# Point defects in crystals that contain potassium and their gap between filled and empty levels and maximum atomic spin moment

Here we look at 10 point defects in crystals that contain potassium. For each one, LDA calculations in SIESTA gave the gap between filled and empty levels and maximum atomic spin moment shown in the table. The structures used here come from an earlier relaxation with r2SCAN, a different method.

<table>
<tr><th>crystal</th><th>crystal structure</th><th>defect</th><th>gap between filled and empty levels (eV)</th><th>max. spin moment of an atom (μB)</th></tr>
<tr><td>K5SnAs3</td><td>P2_1/c</td><td>As vacancy (6-fold site), cell of 35 atoms</td><td>0.03</td><td>0.15</td></tr>
<tr><td>KH</td><td>rock salt</td><td>H interstitial, cell of 33 atoms</td><td>0.35</td><td>0.28</td></tr>
<tr><td>K3NbO8</td><td>I-42m</td><td>16.7% Ca</td><td>0.00</td><td>0.36</td></tr>
<tr><td>K2SeS2</td><td>Cmc2_1</td><td>P-doped, cell of 30 atoms</td><td>0.36</td><td>0.45</td></tr>
<tr><td>KBr</td><td>CsCl type</td><td>H interstitial, cell of 33 atoms</td><td>1.14</td><td>0.60</td></tr>
<tr><td>K2Te</td><td>antifluorite</td><td>Sb-doped, cell of 24 atoms</td><td>0.00</td><td>0.72</td></tr>
<tr><td>RbKIBr</td><td>P4/mmm</td><td>Te-doped, cell of 32 atoms</td><td>0.00</td><td>0.78</td></tr>
<tr><td>K3I2Cl</td><td>P-3m1</td><td>S-doped, cell of 24 atoms</td><td>0.00</td><td>0.86</td></tr>
<tr><td>KNiF3</td><td>cubic perovskite</td><td>Tl-doped, cell of 30 atoms</td><td>0.84</td><td>1.43</td></tr>
<tr><td>KFeCl4</td><td>P2_1/c</td><td>O interstitial, cell of 25 atoms</td><td>0.71</td><td>3.77</td></tr>
</table>

In this table, maximum atomic spin moment and gap between filled and empty levels show no clear relation.